### Crystals of space group Pmn2_1 compared by density, formation energy and mean nearest-neighbour distance

The table below lists the density, formation energy and mean nearest-neighbour distance of 9 crystals of space group Pmn2_1, as calculated with PBEsol in VASP. The mean atomic mass given in the table is not a result of the calculations but follows directly from the formula.

| crystal | density (g/cm³) | formation energy (eV/atom) | mean nearest-neighbour distance (Å) | mean atomic mass (u) |
|---|---|---|---|---|
| MgCu2SiS4 | 3.49 | -0.7484 | 2.211 | 38.47 |
| NaAsF4 | 3.96 | -2.2365 | 2.074 | 28.98 |
| SiGe7 | 4.98 | 0.0231 | 2.425 | 67.06 |
| GaBAsN | 5.60 | -0.3003 | 1.789 | 42.37 |
| CdTe4S | 5.88 | 0.0805 | 2.699 | 109.14 |
| BeCdO2 | 6.15 | -1.7848 | 1.789 | 38.36 |
| HfTiSi2 | 7.52 | -0.8699 | 2.513 | 70.63 |
| Ni4SiGe3 | 7.80 | -0.4206 | 2.310 | 60.09 |
| TaWTe4 | 9.61 | -0.2382 | 2.755 | 145.86 |

As a rule, though with some exceptions, the crystals with a larger mean nearest-neighbour distance are also those with a higher mean atomic mass. One departure concerns NaAsF4 and GaBAsN. With a mean nearest-neighbour distance of 2.074 Å, NaAsF4 exceeds GaBAsN (1.789 Å), while its mean atomic mass, at 28.98 u, is lower than that of GaBAsN, at 42.37 u.